For 8 crystals that contain zirconium I calculated the elastic constant C11 and minimum optical phonon frequency with PBEsol in VASP. The results are in the table that follows.

\begin{tabular}{lrr}
\hline
crystal & C11 (GPa) & min. optical phonon at Γ (cm⁻¹) \\
\hline
ZrNi2Sn (Heusler) & 206.08 & 106 \\
KZrPBr2 (P-6m2) & 56.05 & 59 \\
Zr2RuSi (P6\_3/mmc) & 132.09 & 64 \\
Zr2AlSb3 (P-4m2) & 176.61 & 87 \\
ZrVB2 (P4/mmm) & 329.50 & 202 \\
Zr2NbCN2 (I4mm) & 484.57 & 163 \\
Zr2RuB (P6\_3/mmc) & 184.41 & 69 \\
Ba3ZrSn2O9 (P-3m1) & 282.13 & 93 \\
\hline
\end{tabular}

I see a tendency for the minimum optical phonon frequency to follow the elastic constant C11: where the elastic constant C11 is higher, the minimum optical phonon frequency is mostly higher too. An example against the trend: Zr2NbCN2 has a higher elastic constant C11 than ZrVB2, 484.57 GPa compared with 329.50 GPa, and still a lower minimum optical phonon frequency, 163 cm⁻¹ compared with 202 cm⁻¹. I find the highest minimum optical phonon frequency for ZrVB2, 202 cm⁻¹, and the lowest minimum optical phonon frequency for KZrPBr2, 59 cm⁻¹.